**Overview of volume per atom and Young's modulus for crystals that contain lanthanum**

I've put the volume per atom and Young's modulus of 10 crystals that contain lanthanum into the table below. The figures come from PBE+D3 calculations run in CP2K.

```
crystal             volume per atom (Å³)  Young's modulus (GPa)
LaAs (rock salt)                    29.1                    105
LaAs (NiAs type)                    30.0                     89
LaIn3 (Cu3Au type)                  26.8                     76
LaSn3 (Cu3Au type)                  27.8                     72
NaLaPI (P4/mmm)                     29.4                     69
LaPb3 (Cu3Au type)                  30.0                     54
LaHg (CsCl type)                    29.0                     53
LaAs (P6_3/mmc)                     35.6                     31
LaBi3 (Cu3Au type)                  31.3                     27
LaAs (zinc blende)                  39.1                     10
```

The volume per atom ranges from 26.8 Å³ for LaIn3 up to 39.1 Å³ for LaAs (zinc blende). In most cases a larger volume per atom goes with a lower Young's modulus, although there are exceptions. There are exceptions, such as LaAs (NiAs type) compared with LaHg. The volume per atom is larger for LaAs (NiAs type), at 30.0 Å³ rather than 29.0 Å³, and yet the Young's modulus is higher, at 89 GPa rather than 53 GPa.